Cadmium-doped crystals: maximum gap near the Fermi level, substitution energy, distance to the site's neighbours and change in volume per atom

This table collects calculated maximum gap near the Fermi level, substitution energy, distance to the site's neighbours and change in volume per atom for 10 cadmium-doped crystals. The calculations were carried out in the unnamed code with r2SCAN+D3(BJ)-ATM.

<table>
<tr><th>crystal</th><th>crystal structure</th><th>defect</th><th>max. gap near the Fermi level (eV)</th><th>substitution energy (eV)</th><th>mean distance to neighbours (Å)</th><th>change in volume (%)</th></tr>
<tr><td>TiZnO3</td><td>R-3</td><td>Cd-doped, cell of 40 atoms</td><td>3.5</td><td>0.832</td><td>2.25</td><td>1.84</td></tr>
<tr><td>ScSbO4</td><td>I-4</td><td>Cd-doped, cell of 48 atoms</td><td>3.4</td><td>8.816</td><td>2.11</td><td>-5.19</td></tr>
<tr><td>CaGa2O4</td><td>spinel</td><td>Cd-doped, cell of 28 atoms</td><td>3.2</td><td>3.554</td><td>2.13</td><td>-0.63</td></tr>
<tr><td>CuBC4N4</td><td>P-43m</td><td>Cd-doped, cell of 40 atoms</td><td>3.0</td><td>2.313</td><td>2.16</td><td>4.06</td></tr>
<tr><td>ZnGeO3</td><td>R3c</td><td>Cd-doped, cell of 40 atoms</td><td>2.4</td><td>1.116</td><td>2.11</td><td>1.27</td></tr>
<tr><td>MgInAg2F7</td><td>Imma</td><td>Cd-doped, cell of 44 atoms</td><td>2.0</td><td>2.546</td><td>2.23</td><td>-0.84</td></tr>
<tr><td>Sc4In3N7</td><td>C2/m</td><td>Cd-doped, cell of 28 atoms</td><td>1.7</td><td>1.931</td><td>2.38</td><td>0.43</td></tr>
<tr><td>ZnCu2SiSe4</td><td>Pmn2_1</td><td>Cd-doped, cell of 32 atoms</td><td>0.9</td><td>0.190</td><td>2.63</td><td>1.51</td></tr>
<tr><td>MgCu2GeTe4</td><td>I-42m</td><td>Cd-doped, cell of 32 atoms</td><td>0.4</td><td>-0.035</td><td>2.80</td><td>2.89</td></tr>
<tr><td>GaAgO2</td><td>Pna2_1</td><td>Cd-doped, cell of 32 atoms</td><td>0.4</td><td>3.851</td><td>2.16</td><td>1.39</td></tr>
</table>

In most cases a larger distance to the site's neighbours goes with a lower substitution energy. Cd-doped MgInAg2F7 goes against this. Its distance to the site's neighbours is larger than that of Cd-doped ZnGeO3 (2.23 Å against 2.11 Å), yet its substitution energy is higher (2.546 eV against 1.116 eV). The substitution energy is highest for Cd-doped ScSbO4, at 8.816 eV, and lowest for Cd-doped MgCu2GeTe4, at -0.035 eV. Cd-doped ScSbO4 and Cd-doped CaGa2O4 have almost the same distance to the site's neighbours (2.11 Å and 2.13 Å), but their substitution energy differs clearly, at 8.816 eV and 3.554 eV.

The defects are neutral, and their energies are given for atoms exchanged with the pure elements.